The table below lists the densities of states near the Fermi level of 7 crystals of four elements, which we calculate with r2SCAN+D4 in VASP. All structures come from a prior relaxation with r2SCAN+D3(BJ). The mean atomic mass needs no calculation, since the formula fixes it.

```
crystal             mean atomic mass (u)  DOS within 0.2 eV of the Fermi level (states/eV per atom)
Li2MgCuF6 (P4/mmm)                 21.57                                                        0.1
Ga2CuSiO6 (P-6m2)                  32.71                                                        0.2
Ga2CdSiO6 (P-6m2)                  37.59                                                        0.1
Al2In2SbN3 (P3m1)                  55.92                                                        0.1
GaAgTeSe (R3m)                     96.04                                                        0.7
GaAuTeSe (R3m)                    118.32                                                        0.6
AlBiSb2Te6 (R3m)                  124.51                                                        0.0
```

Across the table, mean atomic mass and density of states near the Fermi level vary without a clear pattern between them. The density of states near the Fermi level ranges from 0.0 states/eV per atom for AlBiSb2Te6 to 0.7 states/eV per atom for GaAgTeSe. Averaging the density of states near the Fermi level gives 0.4 states/eV per atom over the 4 crystals that contain gallium and 0.1 states/eV per atom over the others.